**Computed densities of states near the Fermi level across crystals of space group Pmm2**

Collected here are the densities of states near the Fermi level of 11 crystals of space group Pmm2, as obtained from r2SCAN calculations in GPAW. Prior to the calculations reported here, each structure was relaxed with PBE. The mean atomic mass in the table is not a result of the calculations but follows from the formula.

| crystal | DOS within 0.2 eV of the Fermi level (states/eV per atom) | mean atomic mass (u) |
|---|---|---|
| FeCo7 | 0.90 | 59 |
| Co7W | 0.87 | 75 |
| ZrSbS2 | 0.52 | 69 |
| Zr2TiTaSi4 | 0.50 | 65 |
| TiTaGe2 | 0.42 | 94 |
| HfTa3Si4 | 0.40 | 104 |
| Zn3Ga2Pt3 | 0.40 | 115 |
| GeSn2C | 0.39 | 81 |
| Zr2HfTiN4 | 0.36 | 58 |
| BP2N | 0.19 | 22 |
| CdSnSeS | 0.13 | 86 |

- At one end of the range lies FeCo7, with a density of states near the Fermi level of 0.90 states/eV per atom. At the other lies CdSnSeS, with 0.13 states/eV per atom.
- Comparing mean atomic mass with density of states near the Fermi level across the table reveals no clear pattern.
- FeCo7 and Zr2HfTiN4 have nearly the same mean atomic mass, 59 u and 58 u, but clearly different density of states near the Fermi level, 0.90 states/eV per atom and 0.36 states/eV per atom.